The values below are calculated, not measured. They give the maximum atomic spin moment, work function and density of states near the Fermi level of 9 films that contain nickel, from PBE runs in VASP. The crystal structures were relaxed beforehand with PBEsol.

```
crystal         crystal structure                     film  max. spin moment of an atom (μB)  work function (eV)  DOS within 0.2 eV of the Fermi level (states/eV per atom)
CoNi2CuRu(001)                  –  12 Å, Ru at the surface                               1.7                4.95                                                      1.277
MnFe2Ni2(110)                   –   8 Å, Mn at the surface                               3.5                4.24                                                      1.060
NiPd(11-20)                  R-3m                    8.0 Å                               0.9                4.66                                                      1.577
FeNi(101)                       –  10 Å, Fe at the surface                               2.7                4.94                                                      0.869
NiPt2(0001)             CdI2 type                    6.5 Å                               1.0                5.33                                                      1.338
Fe3NiB2(110)                 Fmm2                    7.2 Å                               2.6                4.43                                                      0.665
Co2Ni2Cu(001)                   –  12 Å, Co at the surface                               1.9                4.48                                                      1.126
MnGaNi2(100)               I4/mmm                    5.6 Å                               3.8                4.40                                                      0.671
CoNiCu(100)                  C2/m                   12.2 Å                               1.7                5.21                                                      1.061
```

The maximum atomic spin moment and the density of states near the Fermi level tend to move in opposite ways. A larger maximum atomic spin moment usually comes with a lower density of states near the Fermi level. Compare MnFe2Ni2(110) and Fe3NiB2(110): maximum atomic spin moment 3.5 μB and 2.6 μB, density of states near the Fermi level 1.060 states/eV per atom and 0.665 states/eV per atom. Here the crystal with the larger maximum atomic spin moment has the higher density of states near the Fermi level, against the trend. The density of states near the Fermi level ranges from 0.665 states/eV per atom for Fe3NiB2(110) to 1.577 states/eV per atom for NiPd(11-20).